GPAW 26.7.0 calculations at the MS2 level supplied the effective electron mass and band gap of the 10 crystals that contain cadmium collected here. The structures themselves come from an earlier relaxation with PBEsol. One column stands apart: the mean atomic mass follows from the composition, not from the calculations.

| crystal | mean atomic mass (u) | electron mass (mₑ) | band gap (eV) |
|---|---|---|---|
| ZnCd2Te2Se (P3m1) | 104 | 0.093 | 0.4 |
| Na2Cd3Te4 (P-43m) | 99 | 0.126 | 1.3 |
| Na2Cd3Se4 (P-43m) | 78 | 0.145 | 1.3 |
| CdSnO3 (R-3) | 56 | 0.177 | 1.4 |
| ZnIn4CdO8 (F-43m) | 55 | 0.176 | 1.3 |
| ZnCdSn2O6 (R3) | 51 | 0.183 | 1.5 |
| ZnGa4CdO8 (F-43m) | 42 | 0.210 | 2.1 |
| MgZn8CdO10 (P3m1) | 41 | 0.160 | 0.3 |
| CdCO3 (R-3c) | 34 | 0.556 | 3.2 |
| ZnAl4CdO8 (F-43m) | 30 | 0.322 | 3.4 |

As a rule, though not without exceptions, the band gap is larger where the effective electron mass is larger. One pair that goes against it is MgZn8CdO10 and Na2Cd3Te4. Although MgZn8CdO10 has the larger effective electron mass, 0.160 mₑ compared with 0.126 mₑ, its band gap of 0.3 eV is smaller than the 1.3 eV of Na2Cd3Te4. Down a group, the band gap declines at each step in this series: ZnAl4CdO8 3.4 eV, ZnGa4CdO8 2.1 eV, ZnIn4CdO8 1.3 eV.